Bulk modulus, volume per atom and Young's modulus of crystals of space group Pm

For 9 crystals of space group Pm, we calculated the bulk modulus, volume per atom and Young's modulus with PET-OMAD-S in UPET 0.3.1, and the results are collected in the table below.

| crystal | bulk modulus (GPa) | volume per atom (Å³) | Young's modulus (GPa) |
|---|---|---|---|
| Al2GaInSb2As2 | 54 | 27.08 | 70 |
| Ga4SbAsP2 | 66 | 22.64 | 94 |
| InCuAgSn | 68 | 19.48 | 36 |
| Al2Ga6Sb2AsP5 | 68 | 22.39 | 92 |
| Si5Ge4SnC2 | 75 | 17.50 | 93 |
| AlB5Sb3N3 | 76 | 14.89 | 80 |
| Sc2V2AlGaAs2 | 115 | 16.18 | 152 |
| Hf3NbAlSi3 | 143 | 16.75 | 213 |
| Ta2Nb2Si3Ge | 172 | 15.91 | 167 |

Among the crystals listed, the largest volume per atom is found for Al2GaInSb2As2, at 27.08 Å³, while AlB5Sb3N3 has the smallest, at 14.89 Å³. A higher bulk modulus mostly goes together with a smaller volume per atom. For Hf3NbAlSi3 and AlB5Sb3N3, the trend does not hold: the bulk modulus is 143 GPa for Hf3NbAlSi3 and 76 GPa for AlB5Sb3N3, whereas the volume per atom is 16.75 Å³ and 14.89 Å³, respectively, so the volume per atom of Hf3NbAlSi3 is larger. Some of these crystals exist only on paper, and calculations of this kind cannot tell whether all of them can be made.